Here are 8 crystals with the Heusler structure that contain gold with their Fermi velocity and density of states near the Fermi level. None of these numbers were measured. They come from WC calculations run in FLEUR. The crystal structures were relaxed beforehand with a different method, PBEsol. The mean atomic mass is bookkeeping. It follows from the formula of each crystal.

```
crystal  mean atomic mass (u)  mean Fermi velocity (×10⁵ m/s)  DOS within 0.2 eV of the Fermi level (states/eV per atom)
CuAuPt2                   163                            3.28                                                      0.898
TiInAu2                   139                            3.97                                                      0.585
Ni2AuBi                   131                            5.31                                                      0.538
ScAlAu2                   116                            7.04                                                      0.447
NaAu2Sb                   135                            7.70                                                      0.323
YInAu2                    149                            8.38                                                      0.413
Mg2CdAu                    89                           12.81                                                      0.284
Zn2AgAu                   109                           14.29                                                      0.235
```

Sort the crystals by density of states near the Fermi level, and the Fermi velocity mostly falls as you go. YInAu2 and NaAu2Sb go against the trend. The density of states near the Fermi level is 0.413 states/eV per atom for YInAu2 and 0.323 states/eV per atom for NaAu2Sb. But the Fermi velocity is 8.38 ×10⁵ m/s for YInAu2 and 7.70 ×10⁵ m/s for NaAu2Sb, so it is higher for YInAu2. The density of states near the Fermi level ranges from 0.235 states/eV per atom for Zn2AgAu up to 0.898 states/eV per atom for CuAuPt2.